Calculated density and volume per atom for crystals that contain selenium

The 6 crystals that contain selenium in this table are compared by density and volume per atom. The calculations used PBE+D3(BJ)+SOC and were run in SIESTA 5.4.2. The mean atomic masses are determined by the formulas, not by the calculations.

| crystal | structure | density (g/cm³) | volume per atom (Å³) | mean atomic mass (u) |
|---|---|---|---|---|
| RbNaSe | half-Heusler | 3.0 | 34.39 | 62.48 |
| Be4Te3Se | P-43m | 5.1 | 20.07 | 62.23 |
| Be2TeSe | P-4m2 | 4.9 | 19.00 | 56.15 |
| Be4TeSe3 | P-43m | 4.6 | 18.03 | 50.07 |
| KNaSe | half-Heusler | 2.5 | 31.18 | 47.02 |
| BeSe | zinc blende | 4.3 | 16.99 | 43.99 |

The volume per atom ranges from 16.99 Å³ for BeSe to 34.39 Å³ for RbNaSe. Crystals with a larger volume per atom tend to have a higher mean atomic mass. The tendency does not hold for KNaSe and Be2TeSe. The volume per atom of KNaSe, 31.18 Å³, is larger than that of Be2TeSe, 19.00 Å³, but its mean atomic mass, 47.02 u, is lower than the 56.15 u of Be2TeSe. The 3 crystals that contain tellurium have a mean volume per atom of 19.03 Å³. For the others the mean is 27.52 Å³.